Calculated here with PBEsol in VASP: mean nearest-neighbour distance, band gap and surface energy of 10 films that contain zinc, one row per crystal.

```
crystal,crystal structure,film,mean nearest-neighbour distance (Å),band gap (eV),surface energy (J/m²)
ZnCdHgS3(11-20),P3m1,8.0 Å,2.3812,1.5,0.316
Zn2SeS(11-20),P3m1,3.9 Å,2.2738,3.0,0.341
Zn5Te2Se3(100),Imm2,8.2 Å,2.4392,1.8,0.351
ZnS(11-20),wurtzite,11.3 Å,2.2794,2.6,0.474
Mg2Zn3S5(11-20),R3m,7.7 Å,2.3040,2.8,0.521
ZnCdO2(010),Pmc2_1,18.0 Å,2.0107,0.3,0.860
ZnGeN2(010),Pna2_1,16.0 Å,1.8776,1.7,1.803
Zn4Ni3Ag(010),Cmmm,6.0 Å,2.4466,0.0,1.998
TiZn(110),CsCl type,10.9 Å,2.6840,0.0,2.123
Mg4ZnO5(100),C2/m,17.2 Å,2.0256,0.2,3.123
```

Averaged over the 4 crystals that contain sulfur, the band gap is 2.5 eV. The remaining crystals average 0.7 eV. Set side by side, surface energy and band gap mostly run against each other, a higher surface energy going with a smaller band gap. Compared with ZnCdHgS3(11-20), Mg2Zn3S5(11-20) has a higher surface energy, 0.521 J/m² against 0.316 J/m², and nevertheless a larger band gap, 2.8 eV against 1.5 eV.